## Computed band gaps of crystals of four elements

We compute the band gaps of 11 crystals of four elements with vdW-DF-C09, using SIESTA, and collect the results in the table. The structures come from a prior relaxation with r2SCAN. The column for mean atomic mass follows directly from each formula and involves no calculation of the crystal.

```
crystal              band gap (eV)  mean atomic mass (u)
In3Ni2Au3Pd4 (P3m1)           0.00                123.20
Ta2NbV3N6 (P-6)               0.00                 57.64
Zr2Hf2C3N (R-3m)              0.00                 73.68
Zr2Hf4CN5 (Cm)                0.00                 81.54
Al2GaSbP2 (Imm2)              0.76                 51.23
SiGe2SnO8 (Imm2)              1.65                 35.00
HfTi2SiO8 (C2/m)              1.74                 35.86
ScTaSn2O6 (Fm-3m)             1.84                 55.93
ScTaPb2O6 (P4/mmm)            2.03                 73.63
Zn4Si3GeN8 (P-4)              3.09                 33.15
BaHfAl2O6 (R32)               3.20                 46.58
```

- Crystals with a higher mean atomic mass mostly have a smaller band gap.
- ScTaPb2O6 and Al2GaSbP2 run against this tendency: ScTaPb2O6 has the higher mean atomic mass of the two (73.63 u against 51.23 u), yet its band gap, 2.03 eV, is larger than that of Al2GaSbP2, 0.76 eV.
- The tendency also fails for ScTaSn2O6 and SiGe2SnO8. Here ScTaSn2O6 reaches 55.93 u in mean atomic mass against 35.00 u for SiGe2SnO8, so its mean atomic mass is higher, yet its band gap is larger, with 1.84 eV against 1.65 eV.
- Zr2Hf2C3N and ScTaPb2O6 have nearly the same mean atomic mass (73.68 u and 73.63 u) but clearly different values of the band gap (0.00 eV and 2.03 eV).
- The mean band gap reaches 2.09 eV among the 5 crystals that contain oxygen and 0.64 eV among the rest.